# Summary of Poisson's ratios for crystals that contain oxygen

The Poisson's ratios of 18 crystals that contain oxygen were calculated with the unnamed plane-wave code at the PBE level and are collected in the table. Note on the columns: the mean atomic mass is taken from the formula, not calculated.

| crystal | structure | mean atomic mass (u) | Poisson's ratio |
|---|---|---|---|
| YTiO3 | cubic perovskite | 36.95 | 0.362 |
| Ba2LaSbO6 | C2/m | 63.13 | 0.355 |
| CuScO2 | P6_3/mmc | 35.12 | 0.346 |
| YCd4SbO4 | P4/mmm | 72.43 | 0.345 |
| Ba2NaCu2AgO4 | P-1 | 59.66 | 0.343 |
| Sc4Se3O3 | R32 | 46.47 | 0.330 |
| ScGaIn2O6 | R3 | 44.03 | 0.313 |
| MgCuO3 | R-3 | 27.17 | 0.310 |
| SrCd3O4 | Pm-3m | 61.11 | 0.299 |
| NaTaO3 | R-3 | 50.39 | 0.290 |
| VBO3 | R-3c | 21.95 | 0.286 |
| Ba2NaRuO6 | Fm-3m | 49.47 | 0.284 |
| BaSrPb2O6 | P4/mmm | 73.53 | 0.274 |
| Ba2ZrNbO6 | Fm-3m | 55.48 | 0.270 |
| Ti3GeO8 | P2/m | 28.69 | 0.270 |
| WO3 | ReO3 type | 57.96 | 0.269 |
| CaTiO3 | cubic perovskite | 27.19 | 0.253 |
| W2TeO9 | Cmmm | 53.27 | 0.226 |

At the top end, YTiO3 reaches a Poisson's ratio of 0.362, and at the bottom end W2TeO9 has 0.226. Across these crystals, the Poisson's ratio shows no clear trend with the mean atomic mass.

Although their mean atomic masses are close, at 72.43 u for YCd4SbO4 and 73.53 u for BaSrPb2O6, the Poisson's ratios differ clearly: 0.345 against 0.274. The mean Poisson's ratio is 0.333 for the 3 crystals that contain copper and 0.295 for the others.